The following table holds calculated mean nearest-neighbour distance, formation energy and density for 17 crystals of space group Fd-3m. The calculations used PET-OMat-S and were run in UPET.

| crystal | mean nearest-neighbour distance (Å) | formation energy (eV/atom) | density (g/cm³) |
|---|---|---|---|
| CoPd | 2.6644 | 0.10 | 10.264 |
| LiPb | 3.2203 | -0.19 | 6.916 |
| PbSe2 | 2.8569 | -0.03 | 6.745 |
| GaInAs2 | 2.7408 | -0.01 | 6.422 |
| TiNbC2 | 2.2011 | -0.73 | 6.322 |
| PbS2 | 2.7117 | 0.03 | 5.559 |
| CsOs2S6 | 2.4892 | -0.15 | 5.147 |
| RbOs2S6 | 2.4832 | -0.13 | 4.867 |
| Ni3S4 | 2.2092 | -0.39 | 4.824 |
| ZnAl | 2.7802 | 0.15 | 4.636 |
| KOs2S6 | 2.4785 | -0.11 | 4.574 |
| Ti2C | 2.1092 | -0.67 | 4.441 |
| Zn3S4 | 2.3749 | -0.32 | 4.056 |
| Mn3S4 | 2.3836 | -0.57 | 3.733 |
| MnS2 | 2.3458 | -0.58 | 3.587 |
| TiS2 | 2.4338 | -1.27 | 3.135 |
| ScAl | 2.9431 | -0.06 | 3.043 |

On the whole, a higher formation energy goes with a larger mean nearest-neighbour distance. Compare CoPd and LiPb: the first has the higher formation energy, 0.10 eV/atom against -0.19 eV/atom, but its mean nearest-neighbour distance is smaller, 2.6644 Å against 3.2203 Å. The mean formation energy is -0.89 eV/atom for the 3 crystals that contain titanium and -0.16 eV/atom for the others.